Crystals of space group P2/m: shear modulus and Poisson's ratio

Using UPET at the PET-MAD-S 1.6 level, we obtain the shear modulus and Poisson's ratio for 12 crystals of space group P2/m. The table below summarizes them.

```
crystal,shear modulus (GPa),Poisson's ratio
CuAu3Bi4,18.85,0.3885
GeBiTe2,17.12,0.3431
Nb6CN5,95.46,0.3413
Ru3WO8,86.77,0.3277
Mg3SbAs,19.05,0.3275
NaLiSn4As4,18.94,0.2838
In3SbAs2,30.01,0.2824
TaNbC2,131.31,0.2630
Ti8CN3,120.52,0.2446
HfNbMo2N4,180.88,0.2323
Y5InN6,101.95,0.2319
Zr3Hf3CN5,141.11,0.2276
```

Among these crystals, HfNbMo2N4 has the highest shear modulus, 180.88 GPa, and GeBiTe2 the lowest, 17.12 GPa. As a rule, though not without exception, the crystals with the higher shear modulus show the lower Poisson's ratio. One exception concerns Nb6CN5 and NaLiSn4As4: Nb6CN5 has the higher shear modulus, 95.46 GPa compared with 18.94 GPa, but its Poisson's ratio, 0.3413, is higher than the 0.2838 of NaLiSn4As4. If we separate the 5 crystals that contain nitrogen from the rest, their mean shear modulus is 127.98 GPa, against 46.01 GPa for the remainder. CuAu3Bi4 and NaLiSn4As4 have nearly the same shear modulus, 18.85 GPa and 18.94 GPa, yet their Poisson's ratio differs clearly: 0.3885 against 0.2838.